**Calculated transverse speed of sound, longitudinal speed of sound, Poisson's ratio and mean nearest-neighbour distance for crystals that contain molybdenum**

Using MACE, the transverse speed of sound, longitudinal speed of sound, Poisson's ratio and mean nearest-neighbour distance of the 11 crystals that contain molybdenum collected in this table were computed with MACE-MPA-0.

```
crystal	structure	transverse speed of sound (km/s)	longitudinal speed of sound (km/s)	Poisson's ratio	mean nearest-neighbour distance (Å)
CrMoN2	P6_3/mmc	5.0	9.114	0.290	2.10
Nb4MoCN4	P3m1	4.1	8.166	0.335	2.21
TaMo3N4	P-6m2	4.1	7.733	0.300	2.18
CrMoN	P4/nmm	3.3	6.869	0.351	2.02
ZrHfMoN3	I4mm	3.3	6.648	0.334	2.21
Cd2MoSiO6	Fm-3m	2.7	6.283	0.385	2.00
CuPtMo6	Pm-3	2.7	6.016	0.374	2.53
NiMo2	I4/mcm	1.9	5.447	0.432	2.48
MoP2	Pa-3	1.6	5.335	0.451	2.31
TiTaMo2	Cmm2	2.5	5.247	0.350	2.69
YTaW3Mo	R3m	2.2	4.646	0.356	2.84
```

- In most cases, a higher transverse speed of sound goes together with a lower Poisson's ratio.
- This does not hold for Cd2MoSiO6 compared with YTaW3Mo. With a higher transverse speed of sound, 2.7 km/s versus 2.2 km/s, Cd2MoSiO6 nonetheless has a higher Poisson's ratio, 0.385 versus 0.356.
- Averaged over the 5 entries that contain nitrogen, the Poisson's ratio is 0.322, whereas the remaining crystals average 0.391.